## Calculated lattice parameter c, elastic constant C44 and bulk modulus for crystals of space group I-4m2

This table lists the lattice parameter c, elastic constant C44 and bulk modulus of 10 crystals of space group I-4m2. We calculate all values with EAM in LAMMPS.

```
crystal,c (Å),C44 (GPa),bulk modulus (GPa)
CoNi2Cu,7.098,111.8,167.9
Ni2PdPt,7.482,80.0,202.5
FeCo2Ni,7.063,106.6,161.1
CoNi2Pd,7.289,86.4,160.4
FeCoPd2,7.517,84.9,189.0
AlCuAu2,7.974,51.8,130.5
Ni2AuPd,7.680,57.3,143.4
CoCuPt2,7.378,88.0,219.9
CoNiPt2,7.417,86.6,228.1
AlCu2Pt,7.298,60.9,127.9
```

- A larger lattice parameter c generally goes with a lower elastic constant C44 in this table.
- Compare FeCoPd2 with AlCu2Pt: FeCoPd2 has a larger lattice parameter c (7.517 Å against 7.298 Å), and still its elastic constant C44 is higher (84.9 GPa against 60.9 GPa).
- The lattice parameter c of CoCuPt2 (7.378 Å) is larger than that of CoNi2Pd (7.289 Å), and still the elastic constant C44 of CoCuPt2, 88.0 GPa, is higher than the 86.4 GPa of CoNi2Pd. This pair also runs against the tendency.